## Transverse speed of sound and formation energy across crystals that contain aluminium

This table covers 13 crystals that contain aluminium. It shows transverse speed of sound and formation energy. These were computed with PET-OMat-S, using UPET.

```
crystal                transverse speed of sound (km/s)  formation energy (eV/atom)
AlCuIr (half-Heusler)                              0.56                      0.0038
Nb6AlIn (Pm-3)                                     1.54                     -0.0789
AlIn4AsN4 (Imm2)                                   2.41                     -0.1405
Li2AlInSeS3 (P1)                                   2.52                     -1.0912
AlIn7AsN7 (Pm)                                     2.69                     -0.0250
AlCu2W (P4/mmm)                                    2.81                      0.0500
TaAlCoNi (P4mm)                                    2.84                     -0.4170
Al5Ni4Pt (P4/mmm)                                  2.87                     -0.7087
Al2CoNi (P4/mmm)                                   3.33                     -0.6192
TaNbAl6 (C2/m)                                     4.03                     -0.3702
YAl3Ga2N6 (Cm)                                     4.18                     -1.0539
Sc3AlInN5 (C2/c)                                   4.93                     -1.3086
Sc2AlInN4 (Cmmm)                                   4.96                     -1.1244
```

AlCu2W has the highest formation energy, at 0.0500 eV/atom. Sc3AlInN5 has the lowest, at -1.3086 eV/atom. There is a tendency here. A higher formation energy mostly means a lower transverse speed of sound. The tendency does not hold for TaNbAl6 and Li2AlInSeS3. The formation energy is -0.3702 eV/atom for TaNbAl6 and -1.0912 eV/atom for Li2AlInSeS3. The transverse speed of sound is 4.03 km/s for TaNbAl6 and 2.52 km/s for Li2AlInSeS3, so higher for TaNbAl6. A further exception is AlCu2W compared with Nb6AlIn. AlCu2W has a higher formation energy (0.0500 eV/atom vs. -0.0789 eV/atom), but its transverse speed of sound is higher (2.81 km/s vs. 1.54 km/s).